The values in the following table, the degree of spin polarisation near the Fermi level, maximum atomic spin moment and formation energy of 8 crystals that contain palladium, were obtained from PBE calculations in VASP.

```
crystal,structure,degree of spin polarisation (%),max. spin moment of an atom (μB),formation energy (eV/atom)
Mn2Ni3Pd3,P-4m2,33.4,3.748,-0.14
MnCoNi3Pd3,Pmm2,70.3,3.721,-0.04
FePd3,Pmmn,50.1,3.255,-0.09
Fe2Ag3Pd3,P4mm,72.0,3.211,0.11
FePd3B2,Fmm2,41.6,2.562,-0.03
NiAu2Pd2Pt3,Fmm2,41.5,0.834,0.04
Ni3Pd2,C2/m,80.2,0.769,0.04
NiAgAuPd,Cm,59.6,0.453,0.05
```

The highest formation energy belongs to Fe2Ag3Pd3 (0.11 eV/atom) and the lowest to Mn2Ni3Pd3 (-0.14 eV/atom). The formation energy and the maximum atomic spin moment largely run against each other: a higher formation energy usually comes with a smaller maximum atomic spin moment. One exception is Fe2Ag3Pd3, which has a higher formation energy than Ni3Pd2 (0.11 eV/atom against 0.04 eV/atom) but a larger maximum atomic spin moment (3.211 μB against 0.769 μB).